### Crystals that contain platinum: mean nearest-neighbour distance, density and density of states near the Fermi level

For 7 crystals that contain platinum, the mean nearest-neighbour distance, density and density of states near the Fermi level shown below come from calculations with rev-vdW-DF2, run in VASP. Of all the numbers in the table, only the mean atomic mass is fixed by the formula instead of calculated.

```
crystal      structure  mean nearest-neighbour distance (Å)  density (g/cm³)  DOS within 0.2 eV of the Fermi level (states/eV per atom)  mean atomic mass (u)
Ni2Pt2SiGe        P4mm                                2.359           12.623                                                        0.1                 101.4
Pt2Ge           I4/mmm                                2.555           15.133                                                        0.3                 154.3
Cu3Pt       Cu3Au type                                2.620           12.590                                                        0.4                  96.4
MnPtBi        P4_2/mmc                                2.783           11.533                                                        0.5                 153.0
PtMoTe4           P2/m                                2.716            8.597                                                        0.7                 133.6
NbPtTe4           P2/m                                2.746            8.221                                                        0.7                 133.1
PtRu2        CdI2 type                                2.620           15.504                                                        1.1                 132.4
```

By and large, the larger the mean nearest-neighbour distance, the lower the density. Not every pair fits. With a mean nearest-neighbour distance of 2.620 Å, PtRu2 is ahead of Ni2Pt2SiGe at 2.359 Å, but its density of 15.504 g/cm³ is higher than the 12.623 g/cm³ of Ni2Pt2SiGe. MnPtBi tops the list for mean nearest-neighbour distance with 2.783 Å, while Ni2Pt2SiGe comes last with 2.359 Å.